What follows is a table of gap between filled and empty levels and defect formation energy for 9 oxygen vacancies, computed with GPAW at the r2SCAN level.

```
crystal	crystal structure	defect	gap between filled and empty levels (eV)	defect formation energy (eV)
TiO2	P2_1/c	O vacancy (3-fold site), cell of 23 atoms	0.069	0.03
BiSbO4	C2/c	O vacancy (3-fold site), cell of 35 atoms	2.294	3.55
GeSnO4	P2/c	O vacancy (next to 1 Ge and 2 Sn), cell of 23 atoms	1.813	4.61
ZnCr2O4	I4_1/amd	O vacancy, cell of 27 atoms	1.738	5.25
SrSiO3	cubic perovskite	O vacancy, cell of 39 atoms	1.624	6.23
YScSi2O7	C2	O vacancy (site 1 of 4), cell of 32 atoms	3.116	6.28
Ta3NbO10	Pm	O vacancy (site 8 of 10), cell of 27 atoms	0.792	6.28
Y2TaNbO8	C2	O vacancy (site 4 of 4), cell of 23 atoms	1.139	6.68
Mg2Zr3O8	P6_3mc	O vacancy (next to 1 Mg and 3 Zr), cell of 25 atoms	1.820	7.31
```

In this table, the defect formation energy and the gap between filled and empty levels show no clear relation to each other. The defect formation energy hardly separates the O vacancy in SrSiO3 (6.23 eV) from the O vacancy in YScSi2O7 (6.28 eV), while the gap between filled and empty levels does: 1.624 eV against 3.116 eV. Among the crystals listed, the largest gap between filled and empty levels belongs to the O vacancy in YScSi2O7 (3.116 eV) and the smallest gap between filled and empty levels to the O vacancy in TiO2 (0.069 eV). Every defect is treated as neutral, and its energy is given for the exchange of atoms with the pure elements.